# Crystals of space group C2/m: effective electron mass, band gap and volume per atom

The table lists effective electron mass, band gap and volume per atom for 8 crystals of space group C2/m, calculated with PBE in VASP. Measured band gaps are usually larger than those calculated with PBE.

```
crystal,electron mass (mₑ),band gap (eV),volume per atom (Å³)
AlGaIn2Cd2O8,0.2,1.2,12.88
Na2In2S3,0.2,1.4,25.50
Mg2In2O5,0.2,1.7,12.31
HfGe3O8,0.3,1.7,10.48
Sr2HfSnO6,0.4,3.8,13.82
Zn2P2O7,0.4,3.6,11.22
Li2Al3AuO6,0.7,2.4,10.55
Ta2Zn2O7,1.2,3.4,14.01
```

Separating the table into crystals that contain indium and those that do not gives mean effective electron masses of 0.2 mₑ for the 3 in the first group and 0.6 mₑ for the rest. Crystals with a larger effective electron mass tend to have a larger band gap as well, though not in every case. The tendency does not hold for Ta2Zn2O7 and Sr2HfSnO6. Although the effective electron mass of Ta2Zn2O7 is larger (1.2 mₑ compared with 0.4 mₑ), its band gap of 3.4 eV is smaller than the 3.8 eV of Sr2HfSnO6.